**Volume per atom and formation energy of crystals that contain zinc**

Calculated values (LDA, Quantum ESPRESSO) of the volume per atom and formation energy for 16 crystals that contain zinc follow. Mean atomic mass comes from the formula alone, not from the calculations.

```
crystal    structure  volume per atom (Å³)  mean atomic mass (u)  formation energy (eV/atom)
ScZnInO4         R3m                 12.13                    41                      -2.498
MgZnO2          R-3m                  9.19                    30                      -2.332
Sc2ZnCd      Heusler                 18.80                    67                      -0.355
Zn3CdO4        Pm-3m                 10.33                    47                      -1.393
CaZnBeGe2     P4/nmm                 16.23                    52                      -0.384
ZnHgF4          Cmmm                 13.42                    57                      -1.961
Mg4ZnO5         Immm                  9.09                    24                      -2.783
Ba3Zn2Cd       P-3m1                 31.47                   109                      -0.187
MgZnSe2         P3m1                 23.42                    62                      -0.927
Zn2AlAgS4      I-42m                 19.31                    49                      -0.860
ZnHgTeSe         R3m                 27.41                   118                      -0.261
ZnS              R3m                 18.58                    49                      -0.895
Zn2PHO5          P-1                 10.28                    27                      -2.043
ZnCd3O4        Pm-3m                 11.90                    58                      -1.248
ZnSiO3           R-3                  8.74                    28                      -2.551
Zn2GeSe4       I-42m                 22.78                    74                      -0.459
```

The largest volume per atom in the table belongs to Ba3Zn2Cd (31.47 Å³), the smallest to ZnSiO3 (8.74 Å³). The tendency is clear but not strict: a higher mean atomic mass usually means a larger volume per atom. ZnCd3O4 goes against this: its mean atomic mass is higher than that of Zn2AlAgS4 (58 u against 49 u), yet its volume per atom is smaller (11.90 Å³ against 19.31 Å³). One more exception: for ZnHgF4 the mean atomic mass is higher than for ZnS, 57 u compared with 49 u, but the volume per atom is smaller, 13.42 Å³ compared with 18.58 Å³. Averaged over the 7 crystals that contain oxygen, the volume per atom is 10.24 Å³. For the remaining crystals it is 21.27 Å³.